**Table of substitution energy, distance to the site's neighbours and change in volume per atom for arsenic-doped crystals**

We consider 15 arsenic-doped crystals. For each of them, substitution energy, distance to the site's neighbours and change in volume per atom were calculated with PBEsol, using VASP.

| crystal | crystal structure | defect | substitution energy (eV) | mean distance to neighbours (Å) | change in volume (%) |
|---|---|---|---|---|---|
| Li2Fe2CS | P4mm | As-doped, cell of 24 atoms | −1.5 | 2.3098 | 6.107 |
| BaTiO3 | Amm2 | As-doped, cell of 40 atoms | 8.3 | 2.3570 | 5.069 |
| TiN | rock salt | As-doped, cell of 32 atoms | 5.9 | 2.3267 | 4.989 |
| ZrHfN2 | P4/mmm | As-doped, cell of 32 atoms | 5.3 | 2.4712 | 4.325 |
| CoSi2 | fluorite | As-doped, cell of 24 atoms | 0.8 | 2.3128 | 0.929 |
| Cu2ZnSnS4 | I-42m | As-doped, cell of 32 atoms | 1.3 | 2.4080 | 0.805 |
| Si3Ge5 | P-43m | As-doped, cell of 32 atoms | 0.6 | 2.5058 | 0.554 |
| ZrTiSi2Ge2 | C2 | As-doped, cell of 36 atoms | −0.3 | 2.9637 | 0.371 |
| MgSe | rock salt | As-doped, cell of 32 atoms | 2.6 | 2.6996 | 0.148 |
| Mg2Si | antifluorite | As-doped, cell of 24 atoms | −1.0 | 2.8129 | 0.018 |
| Si | diamond | As-doped, cell of 54 atoms | 0.3 | 2.4260 | −0.005 |
| Ti3GeC2 | P6_3/mmc | As-doped, cell of 48 atoms | −0.2 | 2.8899 | −0.105 |
| Hg4Te3Se | P-43m | As-doped, cell of 32 atoms | 0.8 | 2.5708 | −0.675 |
| Pb3Se2S | I4/mmm | As-doped, cell of 30 atoms | 1.6 | 2.9501 | −0.911 |
| ZnHgTeS | Pmm2 | As-doped, cell of 32 atoms | 0.8 | 2.4785 | −1.742 |

- Look at the column for the substitution energy. Its largest entry, 8.3 eV, is that of As-doped BaTiO3. Its smallest entry, −1.5 eV, is that of As-doped Li2Fe2CS.
- Does the substitution energy follow the distance to the site's neighbours? For these crystals, no clear pattern emerges.
- Of the crystals in the table, 5 contain silicon. Their average substitution energy is 0.1 eV. For the remaining crystals the average is 2.5 eV.
- Two crystals can match in the distance to the site's neighbours and still differ in the substitution energy. For As-doped Li2Fe2CS and As-doped TiN the distances to the site's neighbours are 2.3098 Å and 2.3267 Å. The substitution energies are −1.5 eV and 5.9 eV.

The defects have no net charge. Atoms removed or added are exchanged with the pure elements.